# Molybdenum-doped crystals that contain carbon: distance to the site's neighbours, change in volume per atom and density of states near the Fermi level

For 14 molybdenum-doped crystals that contain carbon, the distance to the site's neighbours, change in volume per atom and density of states near the Fermi level below were calculated with r2SCAN in the unnamed code.

\begin{tabular}{lrrrrr}
\hline
crystal & crystal structure & defect & mean distance to neighbours (Å) & change in volume (\%) & DOS within 0.4 eV of the Fermi level (states/eV per atom) \\
\hline
W2C & P-31m & Mo-doped, cell of 27 atoms & 2.1156 & -0.01 & 0.532 \\
Hf3TaC4 & P4/mmm & Mo-doped, cell of 32 atoms & 2.2869 & -0.37 & 0.219 \\
Hf2TiC3 & Cmmm & Mo-doped, cell of 24 atoms & 2.2545 & -0.33 & 0.210 \\
Nb2AlC & P6\_3/mmc & Mo-doped, cell of 32 atoms & 2.1517 & -0.60 & 0.351 \\
TaVC2 & R-3m & Mo-doped, cell of 28 atoms & 2.2105 & -0.30 & 0.383 \\
Hf2CN & C2/m & Mo-doped, cell of 32 atoms & 2.3243 & -0.79 & 0.198 \\
V3Al2WC2 & P3m1 & Mo-doped, cell of 32 atoms & 2.0962 & 0.80 & 0.551 \\
TaNbC2 & R-3m & Mo-doped, cell of 28 atoms & 2.2589 & -0.46 & 0.305 \\
Ta2VC3 & Immm & Mo-doped, cell of 30 atoms & 2.2106 & -0.29 & 0.396 \\
NbSiC2 & P3m1 & Mo-doped, cell of 32 atoms & 2.0156 & -0.86 & 0.291 \\
HfTi2CN2 & Imm2 & Mo-doped, cell of 30 atoms & 2.2324 & 0.24 & 0.328 \\
Zr3NbC2N2 & R-3m & Mo-doped, cell of 32 atoms & 2.2597 & -0.56 & 0.302 \\
Zr5C3N2 & R-3m & Mo-doped, cell of 30 atoms & 2.3012 & -1.29 & 0.243 \\
Nb2InC & P6\_3/mmc & Mo-doped, cell of 32 atoms & 2.1570 & -0.59 & 0.435 \\
\hline
\end{tabular}

- The highest density of states near the Fermi level belongs to Mo-doped V3Al2WC2, the lowest to Mo-doped Hf2CN.
- Crystals with a higher density of states near the Fermi level mostly have a smaller distance to the site's neighbours.
- Mo-doped Ta2VC3 runs against this: its density of states near the Fermi level is higher than that of Mo-doped NbSiC2 (0.396 states/eV per atom against 0.291 states/eV per atom), but its distance to the site's neighbours is larger (2.2106 Å against 2.0156 Å).
- Averaged over the 4 crystals that contain hafnium, the density of states near the Fermi level is 0.239 states/eV per atom. The remaining crystals average 0.379 states/eV per atom.